We look at 7 crystals of space group I4_1md that contain sulfur. The table gives their density, lattice parameter c, volume per atom and minimum direct gap. The values were calculated in GPAW with PBEsol.

| crystal | density (g/cm³) | c (Å) | volume per atom (Å³) | minimum direct gap (eV) |
|---|---|---|---|---|
| In2TeS2 | 4.54 | 10.924 | 30.79 | 1.6 |
| Ga2S3 | 3.22 | 10.633 | 24.32 | 2.4 |
| SnSeS | 5.16 | 10.586 | 24.65 | 0.6 |
| MgAl2Se2S2 | 3.50 | 10.477 | 20.34 | 1.7 |
| Ga2TeS2 | 4.32 | 10.157 | 25.44 | 2.1 |
| Al2TeS2 | 3.28 | 10.068 | 24.90 | 2.6 |
| B2TeS2 | 4.33 | 8.617 | 16.37 | 1.7 |

- Of all the crystals, SnSeS has the highest density. It is 5.16 g/cm³. At the other end stands Ga2S3, with 3.22 g/cm³.
- Sort the crystals by density. The minimum direct gap then mostly falls. So a higher density tends to mean a smaller minimum direct gap.
- Not every pair follows the trend. Take Ga2TeS2 and MgAl2Se2S2, with a density of 4.32 g/cm³ and 3.50 g/cm³. The minimum direct gap values are 2.1 eV and 1.7 eV. So the minimum direct gap of Ga2TeS2 is larger, against the trend.
- In the series B2TeS2 4.33 g/cm³, Al2TeS2 3.28 g/cm³, Ga2TeS2 4.32 g/cm³, In2TeS2 4.54 g/cm³, one element moves down its group. The density shows no steady rise or fall.